We calculated the bulk modulus and volume per atom of 14 crystals that contain selenium with MACE-MPA-0. The calculations used MACE. The table gives the results.

```
crystal                structure  bulk modulus (GPa)  volume per atom (Å³)
Zn6Se5S                     C2/m               71.87                  18.8
GeSe                         R3m               29.98                  23.5
ZnBe3Cd2Te3Se3              P31m               55.35                  25.2
Sb4Te3Se3                   C2/m               19.88                  31.9
Pb3SeS2                     Immm               47.54                  28.3
CsErSe4                   P4/nbm               38.17                  29.6
Ga2AgAsSe2                 I-4m2               51.35                  25.3
CdPb3Te2Se2               P2_1/m               38.06                  31.1
CrAgSeS                      R3m               69.37                  20.2
Zn3CdTe2Se2                   Pm               44.75                  28.1
SrHfSe3         cubic perovskite               63.63                  28.0
Ta3SnSe6                P6_3/mcm               58.15                  24.2
MgZn3Se4                    Pmm2               53.34                  24.6
MgZnSe2                   Pmc2_1               49.18                  25.5
```

- Volume per atom and bulk modulus mostly run in opposite directions. A larger volume per atom usually comes with a lower bulk modulus.
- An exception is SrHfSe3. Its volume per atom of 28.0 Å³ is larger than the 23.5 Å³ of GeSe. Its bulk modulus of 63.63 GPa is higher than the 29.98 GPa of GeSe.
- For volume per atom, Sb4Te3Se3 stands at the top with 31.9 Å³. Zn6Se5S stands at the bottom with 18.8 Å³.